## Computed maximum zone-centre phonon frequency without LO shift, formation energy and volume per atom of selected crystals of space group P3m1

This brief collects calculated values of maximum zone-centre phonon frequency without LO shift, formation energy and volume per atom for 10 crystals of space group P3m1. All calculations were done with MACE-MPA-0 in MACE 0.3.16.

| crystal | max. phonon at Γ, no LO shift (cm⁻¹) | formation energy (eV/atom) | volume per atom (Å³) |
|---|---|---|---|
| Mg4GeSnO8 | 708.53 | -2.32 | 12.00 |
| HfTiVN3 | 494.55 | -1.54 | 10.00 |
| HfVN2 | 510.90 | -1.41 | 10.26 |
| Zr3Ta2CrC6 | 676.42 | -0.63 | 11.63 |
| BeCdSeS | 516.59 | -0.58 | 21.47 |
| Al3NiCuRu | 333.60 | -0.54 | 12.94 |
| ZnCdHgSe3 | 199.32 | -0.50 | 28.23 |
| YGaInN3 | 515.89 | -0.43 | 12.50 |
| Hg2AsCl | 186.25 | -0.20 | 31.74 |
| Hg2SbBr | 104.72 | -0.13 | 32.31 |

At -0.13 eV/atom, the formation energy of Hg2SbBr is the highest in the set. At the other end is Mg4GeSnO8, with -2.32 eV/atom. On the whole, the volume per atom and the formation energy rise together: a larger volume per atom mostly goes with a higher formation energy.

Compare Mg4GeSnO8 with HfVN2: the volume per atom is 12.00 Å³ for Mg4GeSnO8 and 10.26 Å³ for HfVN2, so Mg4GeSnO8 has the larger volume per atom. Its formation energy, however, is lower, -2.32 eV/atom against -1.41 eV/atom. Of the crystals listed, 3 contain mercury. Their mean formation energy is -0.28 eV/atom, compared with -1.06 eV/atom for the others.

Whether every crystal here can be made is beyond what these calculations show. Some of them exist only on paper.